## Calculated mean nearest-neighbour distance, density of states near the Fermi level, formation energy and density of crystals that contain lead

The table summarizes mBEEF results from VASP 6.6.1 for the mean nearest-neighbour distance, density of states near the Fermi level, formation energy and density of 6 crystals that contain lead.

| crystal | structure | mean nearest-neighbour distance (Å) | DOS within 0.2 eV of the Fermi level (states/eV per atom) | formation energy (eV/atom) | density (g/cm³) |
|---|---|---|---|---|---|
| SiPbAs2 | I-42d | 2.5132 | 0.030 | 0.025 | 6.286 |
| Ge3Pb | P-4m2 | 2.5665 | 0.079 | 0.160 | 6.505 |
| TaFePb2O6 | P4/mmm | 2.1190 | 0.106 | -1.923 | 9.617 |
| Al2SnPbO6 | P4/mmm | 1.9914 | 0.186 | -2.009 | 7.639 |
| BaTa2PbO6 | P4/mmm | 2.2018 | 0.330 | -2.579 | 9.888 |
| Nb6AlPb | Pm-3 | 2.6134 | 1.307 | -0.099 | 9.190 |

There is a general trend for the mean nearest-neighbour distance to be larger where the formation energy is higher. Not every crystal follows this pattern. Compare SiPbAs2 and Nb6AlPb, whose formation energy values are 0.025 eV/atom and -0.099 eV/atom, respectively. Although the formation energy of SiPbAs2 is higher, its mean nearest-neighbour distance (2.5132 Å) is smaller than that of Nb6AlPb (2.6134 Å). The largest mean nearest-neighbour distance in the table belongs to Nb6AlPb (2.6134 Å), and the smallest to Al2SnPbO6 (1.9914 Å).